The table lists the lattice parameter a and band gap of 8 crystals with the rock-salt structure, calculated with PBE+SOC in SIESTA. Mean atomic masses are given for reference and were obtained from the formulae, not from the calculations.

```json
[
  {"crystal": "MgO", "a (Å)": 4.28, "mean atomic mass (u)": 20, "band gap (eV)": 4.21},
  {"crystal": "ScN", "a (Å)": 4.52, "mean atomic mass (u)": 29, "band gap (eV)": 0.00},
  {"crystal": "NaF", "a (Å)": 4.72, "mean atomic mass (u)": 21, "band gap (eV)": 6.00},
  {"crystal": "NaH", "a (Å)": 4.84, "mean atomic mass (u)": 12, "band gap (eV)": 3.76},
  {"crystal": "ScS", "a (Å)": 5.22, "mean atomic mass (u)": 39, "band gap (eV)": 0.00},
  {"crystal": "ScSe", "a (Å)": 5.50, "mean atomic mass (u)": 62, "band gap (eV)": 0.00},
  {"crystal": "AgCl", "a (Å)": 5.64, "mean atomic mass (u)": 72, "band gap (eV)": 1.12},
  {"crystal": "CaS", "a (Å)": 5.72, "mean atomic mass (u)": 36, "band gap (eV)": 2.36}
]
```

Averaged over the 3 crystals that contain scandium, the band gap is 0.00 eV. For the remaining crystals the average is 3.49 eV. On the whole, the mean atomic mass is lower where the band gap is larger, although the tendency is not strict. The tendency does not hold for NaF compared with NaH. With band gap values of 6.00 eV and 3.76 eV, their mean atomic masses are 21 u and 12 u, so the mean atomic mass of NaF is higher. Another exception is given by AgCl and ScN. Although AgCl has a larger band gap than ScN, 1.12 eV versus 0.00 eV, a mean atomic mass of 72 u is computed for it, which is higher than the 29 u of ScN.